Using the unnamed code with PBEsol, I obtained the surface energy and minimum direct gap of 13 films that contain scandium, listed in the table below.

```
crystal           crystal structure    film  surface energy (J/m²)  minimum direct gap (eV)
ScGaO3(11-20)                   R3c   5.2 Å                   1.31                    2.949
ScAl2InN4(11-20)               P3m1   8.3 Å                   1.55                    1.436
ScTlS2(11-20)              P6_3/mmc   5.6 Å                   0.70                    1.216
Sc2O3(100)                     C2/m  22.5 Å                   1.06                    3.776
ScInN2(010)                      Cm   3.5 Å                   1.35                    1.466
Sc4AlN5(010)                   Immm   8.9 Å                   1.24                    0.280
ScZnInO4(11-20)                 R3m   6.8 Å                   1.10                    1.863
Sc2GeTe3Se(010)                Imm2  14.5 Å                   0.37                    0.531
ScP(11-20)                 P6_3/mmc   3.7 Å                   1.26                    1.004
Sc2InN3(10-10)                P-3m1  11.1 Å                   2.92                    0.401
ScInCu2O4(11-20)              P-3m1   6.5 Å                   0.96                    0.647
Sc3GaIn2N6(010)                C2/m   9.6 Å                   2.03                    0.689
Li2ScInO4(100)                I-4m2   8.5 Å                   0.86                    2.961
```

Of the crystals in the table, Sc2O3(100) has the largest minimum direct gap (3.776 eV) and Sc4AlN5(010) the smallest (0.280 eV). I could not identify a clear trend linking the minimum direct gaps to the surface energies in this set.